Calculations with PW91 in GPAW 26.7.0 supply the electron affinity and minimum direct gap of 10 films with (11-20) faces that contain arsenic, which the following table sets side by side. The atomic positions and cell shapes are relaxed beforehand with PBEsol.

```
crystal              crystal structure                   film  electron affinity (eV)  minimum direct gap (eV)
Zn2Si2Sb2AsP(11-20)                  –  8 Å, P at the surface                    4.60                    0.651
In3AsP2(11-20)                    P3m1                 10.5 Å                    4.12                    0.967
Al2AsP(11-20)                      R3m                  5.9 Å                    5.03                    0.309
In3As2P(11-20)                    P3m1                  8.5 Å                    4.04                    0.992
Ga2InAs2P(11-20)                  P3m1                  4.0 Å                    3.66                    1.849
Ga2AsP(11-20)                      R3m                  7.8 Å                    3.97                    1.708
GaIn2As2P(11-20)                  P3m1                  8.3 Å                    3.96                    1.106
Al2GaAsP2(11-20)                  P3m1                  5.9 Å                    5.09                    0.473
GaInAsP(11-20)                    P3m1                  6.1 Å                    4.29                    1.413
GaAlAs2(11-20)                     R3m                 14.0 Å                    4.22                    1.151
```

No crystal here has a minimum direct gap above that of Ga2InAs2P(11-20), 1.849 eV, and none falls below that of Al2AsP(11-20), 0.309 eV. Sort the crystals by electron affinity, and their minimum direct gaps mostly run the other way.

With an electron affinity of 4.29 eV, GaInAsP(11-20) outranks In3As2P(11-20) at 4.04 eV. Its minimum direct gap, however, comes out larger: 1.413 eV for GaInAsP(11-20) against 0.992 eV for In3As2P(11-20). The mean minimum direct gap reaches 0.644 eV in the 3 crystals that contain aluminium and 1.241 eV in the remaining crystals.